This data set holds 7 point defects in crystals that contain boron with their maximum atomic spin moment and gap between filled and empty levels, all calculated with r2SCAN using VASP. Before these calculations, all structures were relaxed with PBE.

```
crystal,crystal structure,defect,max. spin moment of an atom (μB),gap between filled and empty levels (eV)
Al5BN6,R3,"N vacancy (site 4 of 4), cell of 47 atoms",0.1,0.87
Al3B3AsP5,Pmm2,"P vacancy (site 2 of 3), cell of 23 atoms",0.2,0.00
Al3GaB2N6,Cm,"Al interstitial, cell of 37 atoms",0.2,0.63
Ca3BN3,P4/mmm,"Ca vacancy (6-fold site), cell of 27 atoms",0.4,0.00
AlBO3,R-3c,"Sn-doped, cell of 40 atoms",0.4,0.63
Mg2B2O5,P-1,12.5% Ga,0.5,0.44
AlB2N3,Cmc2_1,"N interstitial, cell of 49 atoms",0.5,1.48
```

Across these crystals, the gap between filled and empty levels and the maximum atomic spin moment varied without any clear relation to each other.